Minimum optical phonon frequency, elastic constant C12 and volume per atom for a set of crystals that contain niobium

Below are 10 crystals that contain niobium with their minimum optical phonon frequency, elastic constant C12 and volume per atom. Each value was calculated in SevenNet 0.13.0 with SevenNet-l3i5.

| crystal | min. optical phonon at Γ (cm⁻¹) | C12 (GPa) | volume per atom (Å³) |
|---|---|---|---|
| Ti2NbCr2N5 (R3m) | 55 | 246.1 | 9.54 |
| Ti3NbN4 (Pm-3m) | 163 | 184.4 | 10.01 |
| HfNb3O8 (P-42m) | 56 | 159.3 | 11.12 |
| Hf2NbMoN4 (I-4m2) | 70 | 196.4 | 11.34 |
| Zr2HfNbN4 (I-4m2) | 107 | 161.7 | 11.79 |
| ScNbC2 (R-3m) | 166 | 101.7 | 11.93 |
| Na2TaNbO6 (Fm-3m) | −126 | 72.2 | 12.76 |
| ZrNb2Co7Mo3 (R3m) | 82 | 175.6 | 13.42 |
| TaNbC (P3m1) | 148 | 146.5 | 14.19 |
| Cs2TaNbO6 (P4/mmm) | −304 | 90.7 | 14.37 |

Knowing the elastic constant C12 of a crystal here does not help predict its minimum optical phonon frequency. For the 3 crystals that contain oxygen, the minimum optical phonon frequency averages −125 cm⁻¹. For the remaining crystals it averages 113 cm⁻¹. Among these crystals, the minimum optical phonon frequency of ScNbC2 is highest, at 166 cm⁻¹. The minimum optical phonon frequency of Cs2TaNbO6 is lowest, at −304 cm⁻¹. In the phonon table, imaginary frequencies have a minus sign. Any structure with such a frequency is not stable in this form.